Calculated Fermi velocity, density of states near the Fermi level and formation energy of crystals that contain hafnium

This table summarises the Fermi velocity, density of states near the Fermi level and formation energy of 7 crystals that contain hafnium. Each value comes from a PBE calculation run in VASP 6.6.1.

```
crystal,structure,mean Fermi velocity (×10⁵ m/s),DOS within 0.2 eV of the Fermi level (states/eV per atom),formation energy (eV/atom)
ZrHf,Cmmm,3.54,1.6,0.1029
ScHf2Nb,Pmm2,2.90,0.9,0.0909
HfMoC2,P4/mmm,6.49,0.4,-0.4346
HfWC2,R-3m,6.06,0.3,-0.5045
HfTaSiC,R3m,4.27,0.6,-0.5561
HfCrN2,P-3m1,4.24,0.3,-0.8728
Hf2BO,R-3m,6.55,0.3,-1.5972
```

ZrHf tops the table for formation energy with 0.1029 eV/atom, while Hf2BO comes last with -1.5972 eV/atom. As a rule, though not in every case, the density of states near the Fermi level is higher where the formation energy is higher. For HfMoC2 and HfTaSiC the pattern is reversed: HfMoC2 has the higher formation energy (-0.4346 eV/atom vs -0.5561 eV/atom) but the lower density of states near the Fermi level (0.4 states/eV per atom vs 0.6 states/eV per atom).